The table lists the maximum shift of a host atom, defect formation energy and outward shift of the neighbours of 10 zinc vacancies, calculated with LDA in VASP 6.6.1.

```
crystal,crystal structure,defect,max. shift of a host atom (Å),defect formation energy (eV),mean outward shift of neighbours (Å)
Zn5CdTe3S3,P3m1,"Zn vacancy (site 5 of 5), cell of 35 atoms",0.92,2.408,0.1
Mg2Zn3CdS6,P3m1,"Zn vacancy (site 3 of 3), cell of 35 atoms",0.38,4.268,-0.1
Mg3Zn2CdO6,P3m1,"Zn vacancy (site 1 of 2), cell of 35 atoms",0.34,5.927,0.3
MgZnO2,P-4m2,"Zn vacancy, cell of 31 atoms",0.24,6.532,0.2
Mg3Zn5O8,Amm2,"Zn vacancy (site 3 of 3), cell of 31 atoms",0.20,6.217,0.2
Zr2Zn,I4/mmm,"Zn vacancy, cell of 26 atoms",0.19,1.493,0.0
Zn2BeS3,P3m1,"Zn vacancy (site 1 of 2), cell of 23 atoms",0.16,3.811,-0.1
Mg2ZnO3,P-3m1,"Zn vacancy, cell of 47 atoms",0.12,5.030,0.1
ZnIn2S4,–,"Zn vacancy, sheet, cell of 27 atoms",0.10,4.160,0.1
Mg3ZnO4,R-3m,"Zn vacancy, cell of 31 atoms",0.10,5.678,0.1
```

The defect formation energy tends to be higher where the outward shift of the neighbours is larger. Compare the Zn vacancy in Zn5CdTe3S3 and the Zn vacancy in Mg2Zn3CdS6: the outward shift of the neighbours is 0.1 Å against -0.1 Å, the defect formation energy 2.408 eV against 4.268 eV, so the Zn vacancy in Zn5CdTe3S3 combines a larger outward shift of the neighbours with a defect formation energy that is lower. The highest defect formation energy belongs to the Zn vacancy in MgZnO2, the lowest to the Zn vacancy in Zr2Zn. The pure elements serve as the reservoir for exchanged atoms, and every defect is neutral.